Calculated values only: density and maximum zone-centre phonon frequency without LO shift of 10 crystals that contain ruthenium, obtained with the unnamed code at the PBEsol level. No calculation lies behind the mean atomic mass. It is fixed by the composition in the formula.

```
crystal   structure  density (g/cm³)  max. phonon at Γ, no LO shift (cm⁻¹)  mean atomic mass (u)
InRu2W      Heusler             13.6                                209.40                125.20
Fe2PtRu      P4/mmm             13.1                                222.66                101.96
Cu2AgRu        P3m1             10.5                                247.66                 84.01
CuAgIrRu       P4mm             13.9                                253.43                116.18
TiAlAgRu      I-4m2              7.9                                322.82                 70.95
AlRu3W2      P4/mmm             13.7                                337.56                116.31
Pd3RuSi8      Pm-3m              5.8                                383.35                 53.75
RuSi          P2_13              8.3                                445.14                 64.58
RuWO4       P-42_1m              9.0                                838.55                 58.15
Mg3RuC4        Immm              4.2                               1422.55                 27.75
```

The maximum zone-centre phonon frequency without LO shift ranges from 209.40 cm⁻¹ for InRu2W to 1422.55 cm⁻¹ for Mg3RuC4. Crystals with a higher mean atomic mass mostly have a lower maximum zone-centre phonon frequency without LO shift, though not in every case. AlRu3W2 and Cu2AgRu go against this: AlRu3W2 has the higher mean atomic mass (116.31 u against 84.01 u), yet its maximum zone-centre phonon frequency without LO shift is higher, 337.56 cm⁻¹ against 247.66 cm⁻¹.